The table lists the substitution energy, distance to the site's neighbours and density of states near the Fermi level of 8 magnesium-doped crystals that contain silicon, which we calculate with PBEsol in VASP.

| crystal | crystal structure | defect | substitution energy (eV) | mean distance to neighbours (Å) | DOS within 0.4 eV of the Fermi level (states/eV per atom) |
|---|---|---|---|---|---|
| Si3C | R3m | Mg-doped, cell of 28 atoms | -1.00 | 2.254 | 0.2 |
| Ga4SiPb | R3m | Mg-doped, cell of 24 atoms | -0.29 | 2.892 | 0.4 |
| SiSn | P3m1 | Mg-doped, cell of 36 atoms | 1.00 | 2.628 | 0.2 |
| TiSi | Cmmm | Mg-doped, cell of 32 atoms | 1.60 | 2.750 | 0.6 |
| Ti7TaSi8 | Pmmm | Mg-doped, cell of 32 atoms | 1.61 | 2.759 | 0.6 |
| HfTi2TaSi8 | Pm | Mg-doped, cell of 24 atoms | 2.52 | 2.730 | 0.3 |
| HfTiSi3Ge | Cm | Mg-doped, cell of 24 atoms | 2.55 | 2.734 | 0.3 |
| Ti2WSi6 | C222 | Mg-doped, cell of 36 atoms | 3.14 | 2.702 | 0.3 |

- Of all entries, Mg-doped Ga4SiPb has the largest distance to the site's neighbours, at 2.892 Å, and Mg-doped Si3C has the smallest, at 2.254 Å.
- Where the density of states near the Fermi level is higher, the distance to the site's neighbours is usually larger too.
- Mg-doped TiSi and Mg-doped Ga4SiPb run against this tendency: Mg-doped TiSi has the higher density of states near the Fermi level of the two (0.6 states/eV per atom against 0.4 states/eV per atom), yet its distance to the site's neighbours, 2.750 Å, is smaller than that of Mg-doped Ga4SiPb, 2.892 Å.

All defects here carry no charge. Their energies assume that atoms are exchanged with the pure elements.